Crystals of three elements and their maximum atomic spin moment and formation energy

Here you find calculated maximum atomic spin moment and formation energy for 18 crystals of three elements. The method is r2SCAN, and the program is VASP 6.6.1.

| crystal | structure | max. spin moment of an atom (μB) | formation energy (eV/atom) |
|---|---|---|---|
| TiSnH6 | Fm-3m | 1.47 | 0.3418 |
| Co3Ni3Pd | R3m | 2.00 | 0.0625 |
| CdCo7O8 | P3m1 | 2.64 | −1.1165 |
| CoNiO3 | R-3 | 1.16 | −1.2292 |
| MnAg2Sn | Heusler | 4.18 | 0.0773 |
| MnFePt6 | P4/mmm | 4.09 | −0.4162 |
| GdInO3 | P-3m1 | 6.75 | −2.6952 |
| MgCo3O4 | Amm2 | 2.64 | −1.5459 |
| Ti3CrN4 | Pm-3m | 2.66 | −1.6702 |
| TaCrN2 | P4/mmm | 3.04 | −0.9530 |
| Fe3SeO6 | R3 | 3.89 | −1.1946 |
| LaCrSe3 | R-3c | 3.11 | −1.4875 |
| MnCu3O4 | Fmmm | 3.61 | −1.0546 |
| HfAlCo2 | P4/mmm | 0.84 | −0.5002 |
| Co2As2O7 | C2/m | 2.72 | −1.3091 |
| Ca2OsO4 | Cmce | 1.50 | −2.2891 |
| CrSO6 | P4/mmm | 1.34 | −0.6102 |
| MnSeO4 | Cmcm | 4.56 | −1.2238 |

We find no clear link between formation energy and maximum atomic spin moment in this data.